This report covers 9 crystals of four elements. Their shear modulus and volume per atom were obtained from PBEsol calculations carried out with VASP.

```
crystal,structure,shear modulus (GPa),volume per atom (Å³)
SrCaAsCl,Pmmm,27.1,27.5
Cs2LiBiCl6,Fm-3m,11.5,28.8
Al10GaInN12,C2/m,194.7,8.8
VIn2PO8,Amm2,45.7,12.9
K5NaAu2O2,I4/mmm,13.8,26.4
In4SbAs2P,P3m1,23.5,29.0
SiGe3N4O2,P1,67.7,13.4
TaWMoN3,P3m1,185.4,10.2
Sc2TaNbO8,C222,49.4,13.1
```

There is a tendency in the table: a higher shear modulus mostly comes with a smaller volume per atom. Compare SiGe3N4O2 with VIn2PO8. Although SiGe3N4O2 has a higher shear modulus (67.7 GPa versus 45.7 GPa), its volume per atom is larger (13.4 Å³ versus 12.9 Å³). If we split the table into the 3 crystals that contain nitrogen and the rest, the mean volume per atom comes out at 10.8 Å³ and 22.9 Å³ respectively. The largest volume per atom belongs to In4SbAs2P (29.0 Å³), the smallest volume per atom to Al10GaInN12 (8.8 Å³). A word of caution: whether each of these crystals can be made is not something these calculations show. Some exist only on paper.